Using the unnamed code at the HSE06 level, we obtain the density of states near the Fermi level and substitution energy of 12 point defects in crystals that contain platinum, listed in the table.

| crystal | crystal structure | defect | DOS within 0.4 eV of the Fermi level (states/eV per atom) | substitution energy (eV) |
|---|---|---|---|---|
| Pt2Si | I4/mmm | Ag-doped, cell of 24 atoms | 0.21 | 2.08 |
| CoPtO2 | R-3m | Au-doped, cell of 28 atoms | 0.08 | 6.88 |
| AgPt3 | Cu3Au type | Sn-doped, cell of 32 atoms | 0.64 | -1.89 |
| Pt2Si3 | P6_3/mmc | Ga-doped, cell of 40 atoms | 0.23 | -0.65 |
| Pt | fcc | Be-doped, cell of 36 atoms | 1.05 | -1.66 |
| CuPt7 | Fm-3m | Au-doped, cell of 32 atoms | 0.81 | 0.50 |
| In2Pt | antifluorite | Sn-doped, cell of 24 atoms | 0.32 | 1.97 |
| Pt2Ge | P-62m | Au-doped, cell of 27 atoms | 0.12 | 0.63 |
| GaPt5P | P4/mmm | Ag-doped, cell of 28 atoms | 0.22 | 2.12 |
| Zr2PtIr3Si4 | P-4m2 | Ti-doped, cell of 30 atoms | 0.28 | 1.35 |
| TiPt3 | Cu3Au type | Mn-doped, cell of 32 atoms | 0.31 | 0.63 |
| MnPt3 | Cu3Au type | Ni-doped, cell of 32 atoms | 0.46 | -0.11 |

Be-doped Pt gives the highest density of states near the Fermi level, 1.05 states/eV per atom. At the other end, Au-doped CoPtO2 gives 0.08 states/eV per atom. In most cases a higher density of states near the Fermi level comes with a lower substitution energy. A comparison of Sn-doped In2Pt and Ga-doped Pt2Si3 runs against this tendency. Sn-doped In2Pt has the higher density of states near the Fermi level of the two (0.32 states/eV per atom against 0.23 states/eV per atom), while its substitution energy (1.97 eV) is higher than that of Ga-doped Pt2Si3 (-0.65 eV).